For 10 films that contain oxygen, the electron affinity, band gap and ionisation energy given below were calculated with PBEsol in SIESTA.

<table>
<tr><th>crystal</th><th>crystal structure</th><th>film</th><th>electron affinity (eV)</th><th>band gap (eV)</th><th>ionisation energy (eV)</th></tr>
<tr><td>Sc2O3(10-11)</td><td>R-3c</td><td>6.6 Å</td><td>3.3</td><td>4.45</td><td>7.7</td></tr>
<tr><td>LaScO3(001)</td><td>Pnma</td><td>8.5 Å</td><td>2.1</td><td>3.54</td><td>5.6</td></tr>
<tr><td>BaSrZr2O6(100)</td><td>I-42m</td><td>8.7 Å</td><td>2.0</td><td>3.53</td><td>5.5</td></tr>
<tr><td>GaAgO2(110)</td><td>I-42d</td><td>5.4 Å</td><td>4.9</td><td>0.97</td><td>5.9</td></tr>
<tr><td>Ti2N2O(010)</td><td>Cmc2_1</td><td>9.0 Å</td><td>2.3</td><td>2.14</td><td>4.5</td></tr>
<tr><td>InAgO2(11-20)</td><td>R-3m</td><td>9.8 Å</td><td>4.6</td><td>0.48</td><td>5.1</td></tr>
<tr><td>YTaO4(010)</td><td>P2/c</td><td>10.8 Å</td><td>3.5</td><td>4.07</td><td>7.5</td></tr>
<tr><td>BiVO4(110)</td><td>I4_1/amd</td><td>5.2 Å</td><td>4.5</td><td>3.10</td><td>7.6</td></tr>
<tr><td>MgZn3O4(11-20)</td><td>P3m1</td><td>8.1 Å</td><td>3.8</td><td>1.87</td><td>5.7</td></tr>
<tr><td>Li2NbBiO6(11-20)</td><td>R-3</td><td>7.8 Å</td><td>6.1</td><td>0.94</td><td>7.0</td></tr>
</table>

The band gap broadly decreases as the electron affinity increases across the table. Sc2O3(10-11) is an exception: its electron affinity is larger than that of BaSrZr2O6(100) (3.3 eV against 2.0 eV), yet its band gap is larger (4.45 eV against 3.53 eV). The electron affinity ranges from 2.0 eV for BaSrZr2O6(100) to 6.1 eV for Li2NbBiO6(11-20).